## Band gap, volume per atom and density of crystals that contain tellurium

Calculations with r2SCAN+D3(BJ) in the unnamed code provided the band gap, volume per atom and density of the 9 crystals that contain tellurium in the table. The mean atomic mass is not a calculated result but follows directly from the chemical formula.

| crystal | band gap (eV) | volume per atom (Å³) | mean atomic mass (u) | density (g/cm³) |
|---|---|---|---|---|
| Hf4Te7S (P3m1) | 0.00 | 30.1 | 136.6 | 7.547 |
| Hf4Te5S3 (Cm) | 0.00 | 28.2 | 120.7 | 7.109 |
| ZnBeTeSe (I-4m2) | 2.12 | 22.3 | 70.2 | 5.235 |
| Hf2TeS3 (P-3m1) | 0.36 | 25.0 | 96.8 | 6.432 |
| Sn4TeS7 (P3m1) | 1.06 | 24.5 | 68.9 | 4.673 |
| Zr4Te5S3 (Cm) | 0.00 | 28.4 | 91.6 | 5.363 |
| Bi2Te3 (R-3m) | 0.70 | 35.0 | 160.2 | 7.607 |
| Te2C (R-3c) | 1.17 | 34.6 | 89.1 | 4.269 |
| ZnBeTeSe (P222_1) | 2.03 | 22.2 | 70.2 | 5.245 |

In general, the mean atomic mass is lower where the band gap is larger. Bi2Te3 and Zr4Te5S3 do not follow this trend. Bi2Te3 has the larger band gap (0.70 eV against 0.00 eV), but its mean atomic mass is higher (160.2 u against 91.6 u). Averaged over the 5 crystals that contain sulfur, the band gap is 0.28 eV, while the other crystals give a mean of 1.50 eV.